For 12 films with (111) faces, the table gives the net spin moment per atom and work function as calculated with PBEsol in Quantum ESPRESSO.

| crystal | crystal structure | film | net moment per atom (μB) | work function (eV) |
|---|---|---|---|---|
| Fe(111) | bcc | 4.8 Å | 2.669 | 4.1 |
| Fe7Ru2(111) | – | 7 Å, Ru at the surface | 1.924 | 4.3 |
| Fe2Au(111) | – | 7 Å, Fe at the surface | 2.019 | 4.4 |
| Ni3Cu2Au3(111) | – | 9 Å, Ni at the surface | 0.227 | 5.0 |
| Mn2Co3Ni3(111) | – | 8 Å, Co at the surface | 1.684 | 5.1 |
| Co(111) | fcc | 8.0 Å | 1.681 | 5.2 |
| Mn4Ni4N(111) | – | 8 Å, Ni at the surface | 0.054 | 5.2 |
| Mn2Ni3Pd3(111) | – | 8 Å, Pd at the surface | 1.170 | 5.2 |
| Ni2Cu3(111) | – | 10 Å, Ni at the surface | 0.118 | 5.3 |
| MnPt3(111) | Cu3Au type | 8.9 Å | 1.096 | 5.3 |
| Ti2Co3Pt3(111) | – | 8 Å, Pt at the surface | 0.395 | 5.4 |
| Mo3S2O4(111) | – | 8 Å, S at the surface | 0.204 | 5.5 |

On the whole, the net spin moment per atom is smaller where the work function is larger. Compare Ti2Co3Pt3(111) with Mn4Ni4N(111). The work function of Ti2Co3Pt3(111) is larger (5.4 eV against 5.2 eV), while its net spin moment per atom is larger (0.395 μB against 0.054 μB). Looking at the net spin moment per atom column, the largest value belongs to Fe(111) (2.669 μB) and the smallest to Mn4Ni4N(111) (0.054 μB). Averaged over the 3 crystals that contain iron, the net spin moment per atom is 2.204 μB, compared with 0.737 μB for the rest.